**Maximum gap near the Fermi level and maximum atomic spin moment in molybdenum-doped crystals**

With r2SCAN+D3(BJ) in the unnamed plane-wave code, we calculate the maximum gap near the Fermi level and maximum atomic spin moment of 6 molybdenum-doped crystals and list them below.

```
crystal,crystal structure,defect,max. gap near the Fermi level (eV),max. spin moment of an atom (μB)
BaTiO3,Amm2,"Mo-doped, cell of 40 atoms",1.622,1.001
GaP,zinc blende,"Mo-doped, cell of 32 atoms",0.424,0.646
Ba2LaTaO6,R-3,"Mo-doped, cell of 40 atoms",2.387,0.585
NbGaO4,P2/c,"Mo-doped, cell of 48 atoms",2.327,0.561
YTaO4,C2/c,"Mo-doped, cell of 24 atoms",2.380,0.545
LaYNb2O8,C2,"Mo-doped, cell of 24 atoms",2.538,0.451
```

The maximum atomic spin moment ranges from 0.451 μB for Mo-doped LaYNb2O8 to 1.001 μB for Mo-doped BaTiO3. Where the maximum atomic spin moment is larger, the maximum gap near the Fermi level tends to be smaller. Compare Mo-doped BaTiO3 and Mo-doped GaP. The maximum atomic spin moment of Mo-doped BaTiO3 is larger, 1.001 μB against 0.646 μB, but its maximum gap near the Fermi level is larger: 1.622 eV against 0.424 eV.